For this table we took 16 crystals that contain nickel and ran LDA calculations in FLEUR to get their Fermi velocity and density of states near the Fermi level. We did not relax the structures in these runs. That had been done beforehand with r2SCAN. Mean atomic mass was taken straight from the formula rather than from the calculations.

```
crystal	structure	mean atomic mass (u)	mean Fermi velocity (×10⁵ m/s)	DOS within 0.2 eV of the Fermi level (states/eV per atom)
Ni3Si	Cu3Au type	51	1.49	0.55
TiAlNi2	Heusler	48	3.07	0.86
VNi2	Immm	56	3.46	0.87
TaAlNi2	Heusler	81	3.52	0.58
NiRu2	Immm	87	3.78	0.98
HfAlNi2	Heusler	81	3.85	0.71
NiAg2	Immm	91	4.19	0.69
TaAlNiAg	F-43m	94	4.35	0.54
NiCu3	Cmmm	62	4.64	0.54
NiAuPdSn	P3m1	120	4.67	0.49
NiCu2Ag	I-4m2	73	5.70	0.48
NiSi	Pmmn	43	5.89	0.28
NiPd2Sn	Heusler	98	5.97	0.58
InNiCu2	P4/mmm	75	6.03	0.48
NiPdSi2	Pmm2	55	6.13	0.29
Mg2Ni	antifluorite	36	7.70	0.39
```

Looking down the Fermi velocity column, Mg2Ni came out on top with 7.70 ×10⁵ m/s, while Ni3Si was at the other end with 1.49 ×10⁵ m/s. Crystals whose density of states near the Fermi level was higher usually had a Fermi velocity that was lower, with some exceptions. An exception we marked was NiRu2. Its density of states near the Fermi level of 0.98 states/eV per atom was higher than the 0.55 states/eV per atom of Ni3Si, but its Fermi velocity of 3.78 ×10⁵ m/s came out higher than the 1.49 ×10⁵ m/s of Ni3Si.